## Crystals that contain carbon: volumes per atom

We calculated the volumes per atom of 7 crystals that contain carbon with PBEsol, using VASP, and collected the results in the table below. The mean atomic mass is not a calculated result. It follows directly from the formula.

```
crystal            volume per atom (Å³)  mean atomic mass (u)
MgSnSeC (Aem2)                     20.8                  58.5
Zr8Al4CN3 (P-3m1)                  16.3                  55.7
GePbB2C (Ima2)                     15.7                  62.7
MoGe2C3 (P6_3mc)                   12.2                  46.2
MgAg2C2O6 (R-3)                    10.9                  32.7
SiC (Amm2)                         10.9                  20.0
Zn3FeC4 (Immm)                      9.8                  37.5
```

For the volume per atom, the range runs from 9.8 Å³ for Zn3FeC4 up to 20.8 Å³ for MgSnSeC. Crystals with a larger volume per atom tend to have a higher mean atomic mass as well, though not in every case. The trend does not hold for SiC and Zn3FeC4. The volume per atom is 10.9 Å³ for SiC and 9.8 Å³ for Zn3FeC4, while the mean atomic mass is 20.0 u for SiC, which is lower than the 37.5 u of Zn3FeC4.